## Calculated Young's modulus, formation energy and bulk modulus across crystals that contain phosphorus

We run SevenNet with SevenNet-0 on 11 crystals that contain phosphorus and report their calculated Young's modulus, formation energy and bulk modulus in the table. We derive the mean atomic mass from the formula, not from the calculations.

```
crystal         structure  Young's modulus (GPa)  formation energy (eV/atom)  mean atomic mass (u)  bulk modulus (GPa)
Mg3AsP               Cmme                   77.2                      -0.519                 35.76                  54
Al6PN5                 Cm                  178.6                      -1.106                 21.91                 152
Zn2PBr              P-6m2                   45.5                      -0.213                 60.41                  54
Mg2Ge2As3P             C2                   43.6                      -0.304                 56.20                  52
Al3In3SbAs4P           Cm                   58.8                      -0.332                 73.15                  54
TaNbAsP              Pmm2                  159.6                      -0.736                 94.94                 169
In7As6P               R3m                   46.0                      -0.224                 91.73                  42
Ga4AsP3                Cm                   78.2                      -0.409                 55.84                  71
GaP           zinc blende                   73.0                      -0.423                 50.35                  71
AlIn2As2P           I-4m2                   66.6                      -0.318                 72.91                  58
AlIn4AsP4              Cm                   71.6                      -0.293                 68.51                  59
```

A higher Young's modulus tends to go with a higher bulk modulus in this set. Mg3AsP and AlIn2As2P run against this tendency: Mg3AsP has the higher Young's modulus of the two (77.2 GPa against 66.6 GPa), yet its bulk modulus, 54 GPa, is lower than that of AlIn2As2P, 58 GPa. The table places TaNbAsP at the top in bulk modulus, with 169 GPa, and In7As6P at the bottom, with 42 GPa.